Table entries give the density and lattice parameter a for 6 crystals of space group Imm2 that contain nitrogen. These values come from AM05 calculations carried out in VASP 6.6.1. The column of mean atomic masses is derived from the formula, not from the calculations.

| crystal | density (g/cm³) | a (Å) | mean atomic mass (u) |
|---|---|---|---|
| CrWN2 | 12.070 | 2.802 | 65.96 |
| TaNbN2 | 11.717 | 2.933 | 75.47 |
| ZrWN2 | 11.542 | 2.921 | 75.77 |
| Ga3P2N | 4.702 | 3.623 | 47.52 |
| B3P2N | 3.160 | 2.988 | 18.06 |
| Al3P2N | 2.639 | 3.591 | 26.15 |

The lattice parameter a ranges from 2.802 Å for CrWN2 to 3.623 Å for Ga3P2N. Where the lattice parameter a is larger, the density is mostly lower. TaNbN2 and ZrWN2 run against this tendency. TaNbN2 has the larger lattice parameter a (2.933 Å against 2.921 Å), yet its density is higher (11.717 g/cm³ against 11.542 g/cm³).